## Computed maximum zone-centre phonon frequency without LO shift and elastic constant C11 for a set of crystals that contain hafnium

The table lists the maximum zone-centre phonon frequency without LO shift and elastic constant C11 of 11 crystals that contain hafnium, calculated with PET-OMat-S in UPET 0.3.1.

| crystal | structure | max. phonon at Γ, no LO shift (cm⁻¹) | C11 (GPa) |
|---|---|---|---|
| HfNb5CN5 | P4mm | 674.44 | 459.07 |
| MgHfSe3 | R-3 | 228.11 | 96.14 |
| HfMo2 | cubic Laves | 339.57 | 263.16 |
| HfW2 | cubic Laves | 267.58 | 292.33 |
| Hf3InN4 | Pm-3m | 473.20 | 434.43 |
| HfPd5 | F-43m | 337.14 | 229.71 |
| HfTi4V2N7 | R3m | 583.26 | 438.49 |
| HfCoNiRu | F-43m | 166.24 | 162.83 |
| Hf2GeSn | P3m1 | 179.01 | 26.18 |
| Hf3CN | R-3 | 597.30 | 340.28 |
| HfTaFe4 | P6_3mc | 331.73 | 189.59 |

The elastic constant C11 ranges from 26.18 GPa for Hf2GeSn to 459.07 GPa for HfNb5CN5. Crystals with a higher maximum zone-centre phonon frequency without LO shift tend to have a higher elastic constant C11. Counter to this, HfPd5 combines a higher maximum zone-centre phonon frequency without LO shift than HfW2 (337.14 cm⁻¹ against 267.58 cm⁻¹) with a lower elastic constant C11 (229.71 GPa against 292.33 GPa). For the 4 members that contain nitrogen, the mean elastic constant C11 is 418.07 GPa. For all other members it is 179.99 GPa.